We ran PBEsol calculations in VASP for 16 crystals of space group P3m1, and the table gives their mean nearest-neighbour distance and formation energy.

```
crystal,mean nearest-neighbour distance (Å),formation energy (eV/atom)
Y2Nb2SeSN4,2.1974,-1.46
MgPbSeS,2.5745,-0.76
ZnSnSe2,2.5394,-0.39
Zn2CdTeS2,2.4301,-0.55
TiNbV2N4,1.9845,-1.33
Ta3NbC2,2.1791,-0.63
ZnPbAsP,2.4846,0.06
SrPbO3,2.2826,-1.67
In4CoCu3,2.6547,0.30
MgZnCd4Te4Se2,2.6760,-0.53
Ti2Ta,2.7222,0.08
MgBeCdS3,2.2857,-0.93
TiNbWN3,2.1234,-1.08
Mg2Zn3Cd3O8,2.0040,-1.58
Ge5Pb2C,2.4219,0.66
Zn5HgS6,2.3326,-0.69
```

Crystals with a higher formation energy mostly have a larger mean nearest-neighbour distance as well. The tendency does not hold for Ge5Pb2C and MgZnCd4Te4Se2. The formation energy of Ge5Pb2C is higher, at 0.66 eV/atom against -0.53 eV/atom, but its mean nearest-neighbour distance is smaller: 2.4219 Å against 2.6760 Å.

A mean formation energy of -1.29 eV/atom holds for the 3 crystals that contain nitrogen, compared with -0.51 eV/atom for the others. For the formation energy, the two ends of the table are SrPbO3 at -1.67 eV/atom and Ge5Pb2C at 0.66 eV/atom.